Using LDA in VASP 6.6.1, we calculated the outward shift of the neighbours, maximum shift of a host atom and gap between filled and empty levels of 13 point defects in crystals that contain zinc, which the table below summarizes.

```
crystal     crystal structure                                                                              defect  mean outward shift of neighbours (Å)  max. shift of a host atom (Å)  gap between filled and empty levels (eV)
Zn5CdTe3S3               P3m1                                         Te vacancy (next to 4 Zn), cell of 35 atoms                                -0.386                           0.67                                       0.0
MgZnCd4Se6                 Pm                                          Se vacancy (site 2 of 6), cell of 23 atoms                                -0.302                           0.71                                       1.3
ZnO                  P4_2/mnm                                                         O vacancy, cell of 31 atoms                                -0.212                           0.24                                       1.9
Mg2Zn3CdS6               P3m1                                           S vacancy (site 2 of 6), cell of 35 atoms                                -0.193                           0.49                                       1.6
ScZnAlO4                 Imma                                                 Al-on-Sc antisite, cell of 28 atoms                                -0.133                           0.15                                       3.5
ZnSiP2                  I-42d                                                 Si-on-Zn antisite, cell of 32 atoms                                -0.047                           0.06                                       0.0
MgZnO2                   C2/m                                 O vacancy (next to 3 Mg and 1 Zn), cell of 31 atoms                                -0.046                           0.28                                       1.7
MgZn2S3                  P3m1  Zn vacancy (site 2 of 2), +1% biaxial strain in the (0001) plane, cell of 23 atoms                                -0.032                           0.11                                       0.0
Mg2ZnO3                 P-3m1                                           O vacancy (site 3 of 4), cell of 47 atoms                                 0.012                           0.01                                       0.4
ZnCd5O6                 P-3m1                                           O vacancy (site 3 of 3), cell of 35 atoms                                 0.012                           0.13                                       0.0
MgZnF4                   Cmmm                                                 Zn-on-Mg antisite, cell of 24 atoms                                 0.035                           0.06                                       4.3
ZnCdSeS                  P3m1        Se-on-S antisite, −1.5% biaxial strain in the (0001) plane, cell of 36 atoms                                 0.088                           0.09                                       0.5
ZnIn2S4                spinel                                                 In-on-Zn antisite, cell of 28 atoms                                 0.106                           0.11                                       0.0
```

The maximum shift of a host atom mostly decreases as the outward shift of the neighbours increases. The O vacancy in ZnCd5O6 departs from this trend. Its outward shift of the neighbours is larger than that of the Si-on-Zn antisite in ZnSiP2 (0.012 Å against -0.047 Å), yet its maximum shift of a host atom is larger (0.13 Å against 0.06 Å). A further exception involves the In-on-Zn antisite in ZnIn2S4 and the O vacancy in Mg2ZnO3: the In-on-Zn antisite in ZnIn2S4 has the larger outward shift of the neighbours (0.106 Å against 0.012 Å for the O vacancy in Mg2ZnO3), while its maximum shift of a host atom (0.11 Å) is larger than that of the O vacancy in Mg2ZnO3 (0.01 Å). Of the crystals in the table, the In-on-Zn antisite in ZnIn2S4 has the largest outward shift of the neighbours (0.106 Å) and the Te vacancy in Zn5CdTe3S3 the smallest outward shift of the neighbours (-0.386 Å).